Using UPET 0.3.1 with PET-OMAD-S, the maximum shift of a host atom, outward shift of the neighbours and defect formation energy were computed for 6 point defects in crystals that contain cadmium. The table below summarises the results.

```
crystal     crystal structure                                       defect  max. shift of a host atom (Å)  mean outward shift of neighbours (Å)  defect formation energy (eV)
ZnCd3SeS3                P3m1    S vacancy (site 2 of 3), cell of 31 atoms                            0.7                                 -0.25                         2.647
Cd4Se3S                 Pm-3m                 Se vacancy, cell of 31 atoms                            0.3                                  0.06                         1.849
Cd4HgS5                   R3m    S vacancy (site 2 of 5), cell of 29 atoms                            1.2                                 -0.10                         1.552
CdAs2                  I4_122          Cd-on-As antisite, cell of 24 atoms                            0.4                                  0.27                         1.549
Li4Cd2SnPb               R-3m  Li vacancy (14-fold site), cell of 31 atoms                            0.2                                 -0.05                         0.937
ZnCd3Te4                P-43m          Cd-on-Zn antisite, cell of 32 atoms                            0.1                                  0.15                         0.020
```

The largest maximum shift of a host atom in the table was that of the S vacancy in Cd4HgS5 (1.2 Å), and the smallest was that of the Cd-on-Zn antisite in ZnCd3Te4 (0.1 Å). A higher defect formation energy was usually found in the crystals whose maximum shift of a host atom was larger.

Compared with the S vacancy in ZnCd3SeS3, the S vacancy in Cd4HgS5 had a larger maximum shift of a host atom, 1.2 Å against 0.7 Å, and yet a lower defect formation energy, 1.552 eV against 2.647 eV, contrary to the tendency. Averaged over the 3 crystals that contain sulfur, the maximum shift of a host atom was 0.7 Å, and over the remaining ones 0.2 Å. All defects were treated as neutral, and their energies referred to atoms exchanged with the pure elements.